### Computed volume per atom and density of crystals that contain palladium

The table lists 11 crystals that contain palladium together with their volume per atom and density, calculated with r2SCAN in the unnamed plane-wave code. The mean atomic mass is determined by the formula alone and requires no calculation.

```
crystal            structure  volume per atom (Å³)  mean atomic mass (u)  density (g/cm³)
CuPd3Sn2Bi2             Pmm2                 21.29                129.77            10.12
NiPdIr2Si4                Pm                 13.98                 82.74             9.83
LiPd2Ge              Heusler                 13.68                 73.10             8.87
InAu2PdSb               P3m1                 21.70                147.39            11.28
Lu2Ga8Pd              P4/mmm                 17.89                 92.19             8.56
PdIr3Si4                  Pm                 14.38                 99.43            11.48
Ti4Pd3PtGe4            P-43m                 17.33                 83.03             7.95
Pd7RhMo                 Fmm2                 14.76                104.87            11.80
InAuPd          half-Heusler                 20.78                139.40            11.14
NiPd3Ir4Si5Ge3            Pm                 14.69                 94.07            10.63
HfPdO3                   R-3                 12.51                 66.58             8.84
```

The volume per atom and the mean atomic mass tend to rise together across the table. The tendency does not hold for Ti4Pd3PtGe4 and PdIr3Si4. With a volume per atom of 17.33 Å³, Ti4Pd3PtGe4 exceeds PdIr3Si4 (14.38 Å³), but the mean atomic mass of Ti4Pd3PtGe4, 83.03 u, is lower than that of PdIr3Si4, 99.43 u. Of the crystals listed, 3 contain silicon. Their mean volume per atom is 14.35 Å³, while that of the others is 17.49 Å³.